Calculations with PBEsol in Quantum ESPRESSO supply the density of states near the Fermi level, mean nearest-neighbour distance and surface energy of 17 films that contain carbon, and the table collects the results.

| crystal | crystal structure | film | DOS within 0.2 eV of the Fermi level (states/eV per atom) | mean nearest-neighbour distance (Å) | surface energy (J/m²) |
|---|---|---|---|---|---|
| Ta2CN(11-20) | P3m1 | 4.8 Å | 0.394 | 2.01 | 1.72 |
| TaMoCN(11-20) | P3m1 | 4.4 Å | 0.437 | 2.09 | 3.12 |
| ScBC(11-20) | P6_3/mmc | 4.4 Å | 0.479 | 1.86 | 2.52 |
| ZrHfC2(11-20) | R-3m | 4.9 Å | 0.485 | 2.25 | 3.79 |
| Ta2VC3(001) | Immm | 9.2 Å | 0.562 | 2.11 | 3.82 |
| V2SiC(11-20) | R-3m | 4.3 Å | 0.584 | 2.06 | 2.61 |
| Hf3C2N(001) | Immm | 4.9 Å | 0.626 | 2.24 | 4.29 |
| TiNbC2(10-10) | R-3m | 5.4 Å | 0.632 | 2.01 | 4.03 |
| W2C(001) | Pbcn | 10.4 Å | 0.640 | 2.08 | 3.77 |
| HfTiC(010) | Cmmm | 11.5 Å | 0.682 | 2.15 | 2.70 |
| VMoC2(10-10) | R-3m | 3.5 Å | 0.771 | 2.01 | 2.72 |
| TiNbC(11-20) | P3m1 | 7.6 Å | 0.818 | 2.06 | 3.03 |
| Y2C(11-20) | R-3m | 10.7 Å | 0.826 | 2.33 | 1.38 |
| V2PC(11-20) | P6_3/mmc | 6.1 Å | 0.840 | 2.06 | 2.88 |
| Ti4AlCdC2(11-20) | P-6m2 | 4.6 Å | 0.849 | 2.22 | 2.46 |
| Sc3CoC4(100) | Immm | 5.1 Å | 0.876 | 1.81 | 2.52 |
| Ti2C(11-20) | R-3m | 6.1 Å | 1.223 | 2.03 | 3.20 |

In this table, the surface energy and the density of states near the Fermi level show no clear relation to each other. The density of states near the Fermi level ranges from 0.394 states/eV per atom for Ta2CN(11-20) up to 1.223 states/eV per atom for Ti2C(11-20), so these two crystals mark the lowest and the highest density of states near the Fermi level in the table.